All values in the table below are results of calculations with PET-OMAD-S in UPET. They give the elastic constant C11, lattice parameter a and formation energy of 14 crystals with the cubic perovskite structure.

| crystal | C11 (GPa) | a (Å) | formation energy (eV/atom) |
|---|---|---|---|
| RbPbI3 | 42.8 | 6.24 | -1.0561 |
| TlPbI3 | 49.5 | 6.17 | -0.5825 |
| CsPbCl3 | 59.5 | 5.62 | -1.5399 |
| CsPbI3 | 42.3 | 6.24 | -1.1212 |
| KHgBr3 | 43.1 | 5.50 | -1.0355 |
| RbHgBr3 | 44.6 | 5.51 | -1.0758 |
| CsPbBr3 | 50.4 | 5.87 | -1.3906 |
| KCdCl3 | 63.9 | 5.16 | -1.4440 |
| YAlRh3 | 294.9 | 4.45 | -0.2923 |
| KPbCl3 | 60.3 | 5.60 | -1.4303 |
| RbSnI3 | 41.5 | 6.11 | -1.0113 |
| MgTlH3 | 68.9 | 3.97 | 0.0465 |
| KHgCl3 | 53.0 | 5.22 | -1.1512 |
| RbGeI3 | 49.7 | 5.81 | -0.9214 |

Within this table, the formation energy and the lattice parameter a show no clear relation. In the series RbGeI3 -0.9214 eV/atom, RbSnI3 -1.0113 eV/atom, RbPbI3 -1.0561 eV/atom, a single element is replaced by the next one down its group, and the formation energy falls at each step.

The highest formation energy in the table belongs to MgTlH3, with 0.0465 eV/atom, and the lowest to CsPbCl3, with -1.5399 eV/atom. A mean formation energy of -1.3914 eV/atom is found for the 4 crystals that contain chlorine, and one of -0.8440 eV/atom for the rest.